Listed here are 9 films with (110) faces that contain germanium with their band gap, ionisation energy and electron affinity. I obtained every value from PBE calculations run in VASP 6.6.1. The geometries come from a prior relaxation with PBEsol.

```
crystal         crystal structure              film  band gap (eV)  ionisation energy (eV)  electron affinity (eV)
Ge2Sb2Te5(110)                P-1            10.1 Å            0.2                   4.633                   4.384
GeSn(110)             zinc blende  10.8 Å, H-capped            0.5                   4.422                   3.908
ZrGeTe4(110)               Cmc2_1            11.5 Å            0.5                   4.702                   4.201
SiGe(110)             zinc blende  11.7 Å, H-capped            1.0                   4.459                   3.491
Si3Ge2(110)                  C2/m   7.7 Å, H-capped            1.5                   4.819                   3.320
GeS2(110)                   I-42d             9.8 Å            2.0                   6.625                   4.601
ZnGeP2(110)                 I-42d             7.7 Å            0.7                   5.275                   4.625
SiGeO4(110)                C222_1             5.0 Å            4.3                   8.433                   4.102
CdGeP2(110)                 I-42d             6.1 Å            0.6                   5.418                   4.805
```

Of all entries, SiGeO4(110) shows the largest band gap (4.3 eV) and Ge2Sb2Te5(110) the smallest (0.2 eV). As a rule, a larger band gap goes with a higher ionisation energy in this table, with some exceptions.

SiGe(110) goes against this. Its band gap is larger than that of ZrGeTe4(110) (1.0 eV against 0.5 eV), yet its ionisation energy is lower (4.459 eV against 4.702 eV). The 3 crystals that contain silicon have a mean band gap of 2.3 eV, against 0.8 eV for the others.